# On the density and volume per atom of crystals of the CsCl type

revPBE calculations in SIESTA 5.4.2 give the density and volume per atom shown below for 15 crystals of the CsCl type. Only the mean atomic mass is not a calculated quantity, as it is set by the formula.

| crystal | density (g/cm³) | volume per atom (Å³) | mean atomic mass (u) |
|---|---|---|---|
| ZrSi | 5.3 | 18.651 | 60 |
| YHg | 9.6 | 25.151 | 145 |
| HfRu | 13.4 | 17.377 | 140 |
| ZrCu | 7.2 | 17.725 | 77 |
| YMg | 3.3 | 28.143 | 57 |
| TiZn | 6.0 | 15.765 | 57 |
| PdPt | 15.8 | 15.799 | 151 |
| ZnAg | 8.7 | 16.527 | 87 |
| FeNi | 7.9 | 12.027 | 57 |
| NbW | 13.3 | 17.258 | 138 |
| MnZn | 7.0 | 14.200 | 60 |
| TiRu | 8.3 | 14.895 | 74 |
| ReW | 19.5 | 15.789 | 185 |
| ZrRu | 9.0 | 17.739 | 96 |
| MoSb | 9.5 | 18.976 | 109 |

No clear link between the volume per atom and the mean atomic mass appears here.